Here we have 10 crystals of space group R3m. For each one, the minimum optical phonon frequency, density and maximum zone-centre phonon frequency without LO shift were calculated with PET-MAD-S 1.6+D3(BJ) in UPET.

```
crystal	min. optical phonon at Γ (cm⁻¹)	density (g/cm³)	max. phonon at Γ, no LO shift (cm⁻¹)
LuAuH2F2	-471.4	7.88	1576.53
GaBiTeSe2	-37.4	6.95	189.33
In5Sb3P2	26.9	5.44	321.35
ZnCdSe2	27.6	5.52	232.08
AlIn4Sb2P3	31.2	4.93	418.16
ZnHgS2	31.8	6.15	328.83
InSe	36.5	5.50	233.44
GaTe	48.4	5.42	292.36
SrTiO3	58.0	5.16	534.74
Y2Sc3Al2N7	90.2	4.92	712.96
```

In the table, LuAuH2F2 has the highest density. That value is 7.88 g/cm³. At the other end sits Y2Sc3Al2N7, with 4.92 g/cm³. Now compare the density with the minimum optical phonon frequency. Crystals whose density is higher mostly have a lower minimum optical phonon frequency. This is a tendency, not a strict rule. Compare ZnHgS2 with In5Sb3P2. The density is 6.15 g/cm³ for ZnHgS2 and 5.44 g/cm³ for In5Sb3P2. The minimum optical phonon frequency is 31.8 cm⁻¹ for ZnHgS2 and 26.9 cm⁻¹ for In5Sb3P2. So here the trend breaks, since the minimum optical phonon frequency of ZnHgS2 is higher. Here is another exception. InSe has the higher density, 5.50 g/cm³ against 4.93 g/cm³ for AlIn4Sb2P3. Still, its minimum optical phonon frequency is higher: 36.5 cm⁻¹ against 31.2 cm⁻¹.

The table lists the phonon frequencies. Any negative value in it is really an imaginary frequency. Where one shows up, the structure is not stable in this form. Whether all of these crystals can be made is a separate question. Calculations like these do not answer it. Some of the crystals exist only on paper.